**Point defects in crystals that contain aluminium: maximum gap near the Fermi level and defect formation energy**

We calculated the maximum gap near the Fermi level and defect formation energy of 15 point defects in crystals that contain aluminium with PBEsol, using Quantum ESPRESSO. The values are collected below.

| crystal | crystal structure | defect | max. gap near the Fermi level (eV) | defect formation energy (eV) |
|---|---|---|---|---|
| AlInCu2O4 | P2/m | Cu vacancy (site 2 of 2), cell of 31 atoms | 1.46 | 1.3 |
| AlGa2N3 | P3m1 | N vacancy (site 2 of 6), cell of 47 atoms | 2.27 | 5.6 |
| Al3GaB2N6 | Cm | Ga-on-B antisite (site 1 of 2), cell of 36 atoms | 3.81 | 0.8 |
| AlF3 | R-3c | Al vacancy, cell of 31 atoms | 7.21 | 3.9 |
| Li3AlGa2O6 | C2/m | Al-on-Ga antisite, cell of 36 atoms | 4.58 | -2.9 |
| AlN | wurtzite | N interstitial, cell of 37 atoms | 2.02 | 4.7 |
| Al2Ga2SiO8 | C2/m | Li interstitial, cell of 40 atoms | 3.57 | 0.6 |
| Sc3AlN4 | R-3m | N vacancy (next to 6 Sc), cell of 31 atoms | 0.28 | 3.9 |
| AlIn3O6 | R3 | Al vacancy, cell of 39 atoms | 1.69 | 12.8 |
| GaAl3N4 | Pm | Ga-on-Al antisite (site 1 of 3), cell of 32 atoms | 3.37 | 1.8 |
| AlGaO3 | R32 | Al vacancy, cell of 39 atoms | 3.81 | 12.2 |
| AlInAsP | R3m | As-on-In antisite, cell of 28 atoms | 0.67 | 1.7 |
| Al5GaP6 | P3m1 | Al-on-P antisite (site 5 of 6), cell of 36 atoms | 0.57 | 3.3 |
| Al4Ga2As5P | Cm | As-on-Al antisite (site 4 of 4), cell of 36 atoms | 0.22 | 2.2 |
| AlInP2 | R3m | H interstitial, cell of 29 atoms | 1.13 | 1.7 |

Across the table the defect formation energy ranges from -2.9 eV for the Al-on-Ga antisite in Li3AlGa2O6 to 12.8 eV for the Al vacancy in AlIn3O6. The defect formation energy and the maximum gap near the Fermi level show no clear relation in this table.

The defects are neutral, and their energies are for atoms exchanged with the pure elements.